Here I collect 10 gallium-doped crystals and give their change in volume per atom and distance to the site's neighbours, each calculated with PBEsol using VASP 6.6.1.

| crystal | crystal structure | defect | change in volume (%) | mean distance to neighbours (Å) |
|---|---|---|---|---|
| Pb3TeSeS | P3m1 | Ga-doped, cell of 24 atoms | -2.03 | 2.85 |
| Ta6SnPb | Pm-3 | Ga-doped, cell of 32 atoms | -1.10 | 2.86 |
| TiAl | Pmmm | Ga-doped, cell of 24 atoms | -0.24 | 2.85 |
| Si7Ge | P-43m | Ga-doped, cell of 32 atoms | 0.01 | 2.38 |
| Ru | hcp | Ga-doped, cell of 36 atoms | 0.22 | 2.69 |
| Si | R-3m | Ga-doped, −2.4% biaxial strain in the (111) plane, cell of 32 atoms | 0.31 | 2.35 |
| Pt2Si | I4/mmm | Ga-doped, cell of 24 atoms | 0.35 | 2.51 |
| W2MoSi6 | Fmmm | Ga-doped, cell of 27 atoms | 0.64 | 2.64 |
| Mg6ZnO7 | C2/m | Ga-doped, cell of 42 atoms | 1.55 | 2.11 |
| Co9S8 | Fm-3m | Ga-doped, cell of 34 atoms | 4.34 | 2.45 |

I find the largest change in volume per atom for Ga-doped Co9S8, 4.34 %, and the smallest for Ga-doped Pb3TeSeS, -2.03 %. A larger change in volume per atom usually goes with a smaller distance to the site's neighbours here. Compare Ga-doped W2MoSi6 with Ga-doped Si7Ge. Although Ga-doped W2MoSi6 has the larger change in volume per atom, 0.64 % against 0.01 %, its distance to the site's neighbours of 2.64 Å is larger than that of Ga-doped Si7Ge, 2.38 Å. Another case I want to point out involves Ga-doped Co9S8 and Ga-doped Si. I obtain a change in volume per atom of 4.34 % for Ga-doped Co9S8 and 0.31 % for Ga-doped Si, so Ga-doped Co9S8 has the larger change in volume per atom. The distance to the site's neighbours of Ga-doped Co9S8, however, is larger, with 2.45 Å for Ga-doped Co9S8 against 2.35 Å for Ga-doped Si.